### Crystals that contain fluorine: longitudinal speed of sound, Young's modulus and transverse speed of sound

The longitudinal speed of sound, Young's modulus and transverse speed of sound shown below were not measured but calculated, with PET-MAD-S 1.6+D3(BJ) in UPET, for 14 crystals that contain fluorine.

| crystal | structure | longitudinal speed of sound (km/s) | Young's modulus (GPa) | transverse speed of sound (km/s) |
|---|---|---|---|---|
| NaLi2F3 | Immm | 6.6 | 102.9 | 3.859 |
| ScNbF8 | Amm2 | 4.7 | 82.2 | 2.902 |
| NaSbF4 | R-3m | 4.8 | 76.8 | 2.611 |
| Li2LuYF8 | I-4 | 5.1 | 93.0 | 2.608 |
| RbYF4 | R-3m | 4.8 | 72.4 | 2.600 |
| BaZnPF | P4/nmm | 4.5 | 88.3 | 2.589 |
| Ba3SrF8 | Pm-3m | 4.7 | 79.0 | 2.511 |
| Rb2KF3 | C2/c | 4.0 | 42.1 | 2.135 |
| Cs2SnF6 | Fm-3m | 3.2 | 42.3 | 2.059 |
| CsRbTiF6 | P3m1 | 3.6 | 44.1 | 2.047 |
| Rb5KF6 | C2/m | 3.8 | 39.7 | 2.008 |
| AgBiF4 | R-3m | 3.9 | 69.2 | 1.909 |
| CsRbSnF6 | P3m1 | 3.2 | 38.9 | 1.799 |
| Cs7KF8 | Fm-3m | 3.1 | 31.7 | 1.645 |

Reading down the column, we find that the longitudinal speed of sound is highest for NaLi2F3, at 6.6 km/s, and lowest for Cs7KF8, at 3.1 km/s. As a rule of thumb for this table, a higher transverse speed of sound mostly comes with a higher longitudinal speed of sound, even if not every pair of crystals follows it. Not every pair follows the trend, however. Cs2SnF6 has a higher transverse speed of sound than AgBiF4, with 2.059 km/s compared with 1.909 km/s, but its longitudinal speed of sound of 3.2 km/s is lower than the 3.9 km/s of AgBiF4. If we separate the crystals that contain caesium from the others, we find a mean longitudinal speed of sound of 3.3 km/s for these 4 and 4.7 km/s for the remaining ones.